All values below are calculated results, not measurements: maximum gap near the Fermi level and outward shift of the neighbours of 9 point defects in crystals that contain lanthanum, obtained with r2SCAN using the unnamed code.

| crystal | crystal structure | defect | max. gap near the Fermi level (eV) | mean outward shift of neighbours (Å) |
|---|---|---|---|---|
| LiLa2FeO6 | R-3 | La vacancy, cell of 39 atoms | 0.831 | 0.10 |
| Ba2LaTaO6 | Pmm2 | La-on-Ba antisite, cell of 30 atoms | 2.582 | −0.15 |
| LaYNb2O8 | C2 | O vacancy (site 1 of 4), cell of 23 atoms | 2.802 | 0.01 |
| LaCuO2 | R-3m | Cu vacancy, −1.5% biaxial strain in the (0001) plane, cell of 27 atoms | 3.114 | 0.14 |
| LaGaO3 | Imma | Ga-on-La antisite, cell of 30 atoms | 3.143 | −0.39 |
| LaYO3 | R32 | O vacancy (site 1 of 2), cell of 39 atoms | 3.255 | 0.04 |
| La2O3 | P-3m1 | O vacancy (4-fold site), cell of 29 atoms | 3.320 | 0.06 |
| La2Lu2Y2O9 | P3m1 | Lu-on-Y antisite (site 1 of 2), cell of 45 atoms | 3.902 | −0.05 |
| NaLaZr2O6 | Imm2 | La-on-Na antisite, cell of 40 atoms | 4.373 | −0.08 |

- The largest outward shift of the neighbours in the table belongs to the Cu vacancy in LaCuO2 (0.14 Å), the smallest to the Ga-on-La antisite in LaGaO3 (−0.39 Å).
- Knowing the maximum gap near the Fermi level of a crystal here tells you little about its outward shift of the neighbours.
- With maximum gap near the Fermi level at 3.114 eV and 3.143 eV, the Cu vacancy in LaCuO2 and the Ga-on-La antisite in LaGaO3 are almost equal there, yet their outward shift of the neighbours differs: 0.14 Å against −0.39 Å.